The following table holds mean nearest-neighbour distance, elastic constant C44, formation energy and elastic constant C11 of 10 crystals of four elements, as computed with MACE-MPA-0 in MACE 0.3.16.

| crystal | structure | mean nearest-neighbour distance (Å) | C44 (GPa) | formation energy (eV/atom) | C11 (GPa) |
|---|---|---|---|---|---|
| HfGeN2O | I4mm | 1.91 | 26.7 | -1.24 | 166 |
| LaScNb2O8 | I-4 | 1.98 | 19.6 | -3.16 | 207 |
| KLaRu2S6 | P4/mmm | 2.52 | 6.2 | -0.76 | 96 |
| LaScTa2O8 | I-4 | 1.97 | 9.5 | -3.30 | 191 |
| Ca2GaOsO6 | Fm-3m | 2.11 | 55.7 | -2.09 | 259 |
| AlGa4In3Sb8 | P3m1 | 2.71 | 20.5 | -0.14 | 77 |
| InSb2BrO4 | P4/mmm | 2.34 | 17.0 | -1.48 | 173 |
| HfCu2GeO4 | P-3m1 | 1.92 | 13.5 | -1.62 | 174 |
| ScRuBi2O6 | R3 | 2.13 | 50.5 | -1.78 | 178 |
| SrMgCuP2 | P3m1 | 2.63 | 36.5 | -0.69 | 90 |

Ca2GaOsO6 has the highest elastic constant C44 in the table, at 55.7 GPa, and KLaRu2S6 the lowest, at 6.2 GPa. For this set, knowing the elastic constant C44 tells us little about the elastic constant C11. For the 3 entries that contain lanthanum, the mean elastic constant C44 comes to 11.8 GPa. The other entries give 31.5 GPa.